For 6 films that contain nitrogen, the electron affinity, ionisation energy and minimum direct gap were calculated with PBEsol+D3 in SIESTA 5.4.2 and collected in the table below. The geometries used here came from an earlier relaxation with PBE.

```
crystal         crystal structure    film  electron affinity (eV)  ionisation energy (eV)  minimum direct gap (eV)
Sn3N4(0001)                P6_3/m   6.9 Å                    5.50                    5.69                      0.2
InN(11-20)               wurtzite  10.7 Å                    4.91                    5.31                      0.5
InAlN2(11-20)                 R3m  10.0 Å                    4.28                    5.16                      1.0
Si3N4(0001)                P6_3/m   7.3 Å                    4.02                    5.73                      1.7
AlGa5N6(10-10)               P31m  14.4 Å                    3.89                    5.88                      2.0
AlN(110)              zinc blende   9.3 Å                    3.13                    5.72                      2.9
```

The largest minimum direct gap was calculated for AlN(110), at 2.9 eV, and the smallest minimum direct gap for Sn3N4(0001), at 0.2 eV. The order of the crystals by electron affinity was the reverse of their order by minimum direct gap, with no exception. For the 3 crystals that contain aluminium, the mean minimum direct gap came to 2.0 eV. The remaining crystals averaged 0.8 eV.